For 14 crystals with the wurtzite structure, lattice parameter c and volume per atom were calculated with SCAN in VASP and are tabulated below.

```json
[
  {"crystal": "InN", "c (Å)": 5.723, "volume per atom (Å³)": 15.565},
  {"crystal": "SnC", "c (Å)": 5.849, "volume per atom (Å³)": 16.145},
  {"crystal": "AlP", "c (Å)": 6.343, "volume per atom (Å³)": 20.404},
  {"crystal": "MgS", "c (Å)": 6.439, "volume per atom (Å³)": 22.437},
  {"crystal": "SiGe", "c (Å)": 6.452, "volume per atom (Å³)": 21.306},
  {"crystal": "BeTe", "c (Å)": 6.570, "volume per atom (Å³)": 22.449},
  {"crystal": "AuS", "c (Å)": 6.748, "volume per atom (Å³)": 21.208},
  {"crystal": "MgSe", "c (Å)": 6.794, "volume per atom (Å³)": 26.047},
  {"crystal": "InAs", "c (Å)": 7.078, "volume per atom (Å³)": 28.252},
  {"crystal": "HgSe", "c (Å)": 7.117, "volume per atom (Å³)": 29.164},
  {"crystal": "LiI", "c (Å)": 7.350, "volume per atom (Å³)": 32.684},
  {"crystal": "MgTe", "c (Å)": 7.442, "volume per atom (Å³)": 33.589},
  {"crystal": "HgTe", "c (Å)": 7.535, "volume per atom (Å³)": 34.222},
  {"crystal": "YSe", "c (Å)": 8.172, "volume per atom (Å³)": 31.784}
]
```

Where the lattice parameter c is larger, the volume per atom is usually larger too. AuS and MgS run against this trend. The lattice parameter c of AuS is larger (6.748 Å against 6.439 Å), but its volume per atom is smaller (21.208 Å³ against 22.437 Å³). The trend also fails for YSe versus MgTe, where the larger lattice parameter c of YSe (8.172 Å vs. 7.442 Å) is accompanied by a smaller volume per atom (31.784 Å³ vs. 33.589 Å³). The lattice parameter c ranges from 5.723 Å for InN to 8.172 Å for YSe.